Calculated band gap and effective electron mass for crystals of space group R-3m

The table lists the band gap and effective electron mass of 7 crystals of space group R-3m, calculated with PW91 in GPAW 26.7.0. The crystal structures come from an earlier relaxation with PBEsol.

| crystal | band gap (eV) | electron mass (mₑ) |
|---|---|---|
| MgCdO2 | 1.50 | 0.226 |
| CsMgCl3 | 5.14 | 0.420 |
| KCu6AgO4 | 1.09 | 4.072 |
| CsZnCl3 | 3.11 | 0.466 |
| LiScTe2 | 0.39 | 0.479 |
| Li2HCl | 4.10 | 0.470 |
| LiYTe2 | 0.82 | 0.372 |

We see no clear trend linking the band gap to the effective electron mass in these data. KCu6AgO4 has the largest effective electron mass in the table, at 4.072 mₑ, and MgCdO2 the smallest, at 0.226 mₑ.